This table summarises the elastic constant C33 and mean nearest-neighbour distance of 8 crystals of space group P4/mmm. Each value comes from a SevenNet-l3i5 calculation run in SevenNet.

```
crystal	C33 (GPa)	mean nearest-neighbour distance (Å)
LiInSe	86	2.70
Mg3Ag2P2Se	104	2.69
CdPbF4	133	2.45
YCd4SbO4	88	2.36
Ba2HfCrO6	241	2.18
Ba2TaCoO6	120	2.16
SrFeCO2	400	2.09
La2ZnSiO6	316	2.01
```

The mean nearest-neighbour distance and the elastic constant C33 broadly move in opposite directions: crystals with a larger mean nearest-neighbour distance mostly show a lower elastic constant C33. For Mg3Ag2P2Se and YCd4SbO4 the pattern is reversed: Mg3Ag2P2Se has the larger mean nearest-neighbour distance (2.69 Å vs 2.36 Å) but the higher elastic constant C33 (104 GPa vs 88 GPa). Of the crystals listed, SrFeCO2 has the highest elastic constant C33 (400 GPa) and LiInSe the lowest (86 GPa). The 5 crystals that contain oxygen have a mean elastic constant C33 of 233 GPa, compared with 108 GPa for the rest.